### The volume per atom, formation energy, minimum direct gap and density of crystals of space group R-3m that contain oxygen, as calculated

The table lists volume per atom, formation energy, minimum direct gap and density for 16 crystals of space group R-3m that contain oxygen. I calculated every value with PBEsol, running VASP.

| crystal | volume per atom (Å³) | formation energy (eV/atom) | minimum direct gap (eV) | density (g/cm³) |
|---|---|---|---|---|
| SnSiO4 | 22.42 | -2.0459 | 2.774 | 2.602 |
| GeSnO4 | 24.61 | -1.4120 | 2.016 | 2.872 |
| Na3AgO2 | 19.56 | -0.8695 | 1.573 | 2.954 |
| Mg2Sc3AlO8 | 11.30 | -3.2722 | 4.186 | 3.554 |
| SrCa2P2O8 | 11.70 | -2.9833 | 5.441 | 3.906 |
| Cs2ZnS2O6 | 16.53 | -1.6275 | 4.203 | 4.487 |
| Rb2CdSeSO6 | 16.43 | -1.4793 | 3.543 | 4.505 |
| Mg2ScGa3O8 | 10.82 | -2.5050 | 3.263 | 4.722 |
| Ba3As2O8 | 15.54 | -2.3838 | 4.483 | 5.671 |
| Zn2AlIn3O8 | 11.93 | -1.8338 | 1.634 | 6.267 |
| NaAg7O4 | 17.54 | -0.2345 | 0.694 | 6.645 |
| AlGaAg2O4 | 11.44 | -1.6873 | 2.282 | 6.831 |
| KTlO2 | 15.63 | -1.1328 | 1.066 | 7.318 |
| SrCd3O4 | 13.85 | -1.5043 | 0.543 | 7.324 |
| NaTlO2 | 13.49 | -1.1537 | 0.735 | 7.983 |
| RbTlO2 | 16.65 | -1.0788 | 1.059 | 8.023 |

- The largest minimum direct gap belongs to SrCa2P2O8 (5.441 eV), while SrCd3O4 has the smallest (0.543 eV).
- Where the formation energy is higher, the minimum direct gap tends to be smaller.
- Na3AgO2 doesn't follow this. Its formation energy is higher than that of SrCd3O4 (-0.8695 eV/atom against -1.5043 eV/atom), yet its minimum direct gap, 1.573 eV, is larger than the 0.543 eV of SrCd3O4.